We calculated the minimum direct gap and effective electron mass of 10 crystals of 5 elements with PBEsol, using ABINIT. The results are collected in the table. The mean atomic mass in the table was taken from the formula, not calculated.

| crystal | structure | mean atomic mass (u) | minimum direct gap (eV) | electron mass (mₑ) |
|---|---|---|---|---|
| KPH2SeO3 | Cm | 24.9 | 3.93 | 0.43 |
| ScAlGaInO6 | Cm | 35.2 | 2.87 | 0.34 |
| ScAlGaInO6 | R3 | 35.2 | 3.10 | 0.34 |
| MgZn2GaInO6 | Pm | 39.6 | 0.96 | 0.20 |
| MgGa3InCdO8 | R3m | 42.0 | 1.89 | 0.22 |
| BaNaZrNbO6 | F-43m | 44.0 | 2.33 | 0.48 |
| Y4Sc2GaInN8 | Cm | 46.4 | 0.85 | 0.31 |
| BaNaNbSnO6 | F-43m | 46.8 | 3.33 | 0.38 |
| BaSrZrHfO6 | P4/nmm | 59.1 | 3.37 | 0.47 |
| Zn2Pb2TeSe2S | P3m1 | 107.8 | 1.20 | 0.37 |

KPH2SeO3 came out with the largest minimum direct gap, 3.93 eV, while Y4Sc2GaInN8 had the smallest minimum direct gap, 0.85 eV. As a tendency, a larger minimum direct gap went with a larger effective electron mass in this table. Comparing BaNaNbSnO6 with BaNaZrNbO6 gave an exception. BaNaNbSnO6 had a larger minimum direct gap, 3.33 eV against 2.33 eV, and still an effective electron mass that was smaller, 0.38 mₑ against 0.48 mₑ.